All values of refractive index, shear modulus and Debye temperature in this table come from PBE calculations performed with VASP 6.6.1 on 6 crystals of space group Cc.

```
crystal  long-wavelength refractive index  shear modulus (GPa)  elastic Debye temperature (K)
SiSnN2O                             2.019                   49                            459
ZrSiN2O                             2.089                   48                            497
TiSiN2O                             2.195                   46                            557
HfGeN2O                             2.030                   33                            311
SnCO4                               1.858                   24                            339
SnSiO4                              1.544                   12                            247
```

There is a general tendency for the Debye temperature to be higher where the refractive index is higher. One deviation concerns HfGeN2O and SiSnN2O, where the refractive index is higher for HfGeN2O (2.030, compared with 2.019 for SiSnN2O) but the Debye temperature of HfGeN2O (311 K) is lower than that of SiSnN2O (459 K). A mean Debye temperature of 348 K is found for the 3 entries that contain tin, while the remaining entries give 455 K. These calculations do not establish that all of the crystals can be made, and some of them exist only on paper.